Calculated density and volume per atom of crystals of space group Cm that contain arsenic

The table lists the density and volume per atom of 11 crystals of space group Cm that contain arsenic. All values were calculated with PBE+D3 in CP2K.

```
crystal        density (g/cm³)  volume per atom (Å³)
In6Sb5As                   5.5                 34.72
GaIn4Sb3AsP                5.3                 31.14
Al6Sb5As                   4.1                 28.68
Ga6Sb5As                   5.3                 28.64
In2AsP                     5.1                 27.53
Ga2InSbAs2                 5.3                 27.29
AlIn2AsP2                  4.4                 25.00
Al4In8SbAsP10              4.2                 24.97
Al2InAs2P                  4.0                 23.97
Al4SbAs2P                  3.6                 23.92
Al2GaAs2P                  3.8                 22.34
```

The volume per atom and the density tend to rise together. This holds for most, though not necessarily all, entries. Al6Sb5As does not fit this pattern when set beside Ga2InSbAs2. Its volume per atom is larger, 28.68 Å³ against 27.29 Å³. Its density is lower, 4.1 g/cm³ against 5.3 g/cm³. Density is the mean atomic mass divided by the volume per atom. With mass in u and volume in Å³, the quotient is multiplied by 1.6605. The result is in g/cm³. Compare Al6Sb5As with Ga6Sb5As. Their volumes per atom nearly match, 28.68 Å³ against 28.64 Å³. Their densities, 4.1 g/cm³ and 5.3 g/cm³, are clearly apart.